This table contains minimum direct gap, mean nearest-neighbour distance and density of 7 crystals of two elements. The values come from MS2 calculations run in VASP.

```
crystal,minimum direct gap (eV),mean nearest-neighbour distance (Å),density (g/cm³)
SiGe7 (Pmm2),0.8,2.43,4.9
SiGe (Ama2),0.8,2.38,3.9
Nb2O5 (I4/mmm),1.2,1.90,3.4
SiC (P6_3mc),3.7,1.88,3.2
Si3Ge (Pmc2_1),0.8,2.35,3.2
BeO (zinc blende),8.2,1.64,3.0
LiO (P4_2/mnm),4.1,1.73,2.0
```

The data show a tendency for mean nearest-neighbour distance to decrease as minimum direct gap increases: entries with a larger minimum direct gap mostly have a smaller mean nearest-neighbour distance. The mean minimum direct gap is 0.8 eV among the 3 crystals that contain germanium and 4.3 eV among the rest.